Fermi velocity and density of states near the Fermi level of crystals of space group R-3m

Below are Fermi velocity and density of states near the Fermi level for 17 crystals of space group R-3m. The values were computed with PBE, using FLEUR MaX-R8.1. Mean atomic mass is fixed by the formula and is not a calculated quantity.

| crystal | mean Fermi velocity (×10⁵ m/s) | mean atomic mass (u) | DOS within 0.2 eV of the Fermi level (states/eV per atom) |
|---|---|---|---|
| NaVSe2 | 0.9 | 58 | 1.11 |
| TaVGe2 | 2.3 | 94 | 1.05 |
| TaVSi2 | 3.5 | 72 | 0.81 |
| CoCu | 3.6 | 61 | 0.92 |
| TaMoSi2 | 3.7 | 83 | 0.91 |
| NbCrC2 | 3.7 | 42 | 0.53 |
| ScNb | 3.9 | 69 | 1.32 |
| TiTaSi2 | 4.0 | 71 | 0.61 |
| Cu3Ru | 4.3 | 73 | 0.76 |
| TaVC2 | 4.8 | 64 | 0.42 |
| Hg2SeS | 5.0 | 128 | 0.51 |
| NbCu | 5.2 | 78 | 0.90 |
| TaMoN2 | 5.6 | 76 | 0.67 |
| Cd2AsBr | 5.7 | 95 | 0.22 |
| InAlSb2 | 7.5 | 96 | 0.61 |
| Mg | 10.2 | 24 | 0.40 |
| ZnAl | 13.9 | 46 | 0.34 |

Of the crystals listed, ZnAl has the highest Fermi velocity and NaVSe2 the lowest. In most cases, the higher the Fermi velocity, the lower the density of states near the Fermi level.

NbCu and NbCrC2 depart from this. The Fermi velocity of NbCu is higher (5.2 ×10⁵ m/s against 3.7 ×10⁵ m/s), but its density of states near the Fermi level is higher (0.90 states/eV per atom against 0.53 states/eV per atom). Fermi velocity decreases at every step down the group in the series TaVC2 4.8 ×10⁵ m/s, TaVSi2 3.5 ×10⁵ m/s, TaVGe2 2.3 ×10⁵ m/s. For TaMoN2 and Cd2AsBr, Fermi velocity is almost the same (5.6 ×10⁵ m/s, 5.7 ×10⁵ m/s), while density of states near the Fermi level is clearly not (0.67 states/eV per atom, 0.22 states/eV per atom). The mean Fermi velocity is 2.9 ×10⁵ m/s among the 4 crystals that contain vanadium and 5.9 ×10⁵ m/s among the others.